For 9 aluminium vacancies, the table gives outward shift of the neighbours, maximum shift of a host atom and defect formation energy. The values come from PET-MAD-S 1.6 calculations that I run in UPET.

```
crystal,crystal structure,defect,mean outward shift of neighbours (Å),max. shift of a host atom (Å),defect formation energy (eV)
Al7Te10,R32,"Al vacancy (site 1 of 3), cell of 33 atoms",-0.055,1.236,0.8
AlGa3As2N2,Cmm2,"Al vacancy, cell of 31 atoms",0.349,0.458,2.7
Al2Mo3C,P4_132,"Al vacancy, cell of 23 atoms",-0.022,0.414,1.3
Al12CoRu,Amm2,"Al vacancy (next to 10 Al and 1 Ru), cell of 27 atoms",-0.095,0.283,0.4
AlGaIn2Sb4,P-4m2,"Al vacancy, cell of 31 atoms",-0.251,0.262,2.5
Al3Pt2,P-3m1,"Al vacancy (11-fold site), −0.8% biaxial strain in the (0001) plane, cell of 44 atoms",-0.042,0.168,2.6
Al3Sn,I4/mmm,"Al vacancy (site 2 of 2), cell of 31 atoms",-0.033,0.146,-0.1
Al5CuWMo,P4/mmm,"Al vacancy (next to 6 Al, 2 Cu, 2 Mo and 2 W), cell of 31 atoms",-0.054,0.135,2.6
TiTaAl6,P4/mmm,"Al vacancy (next to 8 Al and 4 Ta), cell of 31 atoms",-0.033,0.065,2.2
```

The defect formation energy ranges from -0.1 eV for the Al vacancy in Al3Sn up to 2.7 eV for the Al vacancy in AlGa3As2N2. Between the outward shift of the neighbours and the defect formation energy, this table shows no clear relation.

Each defect is neutral, and its energy is for atoms exchanged with the pure elements.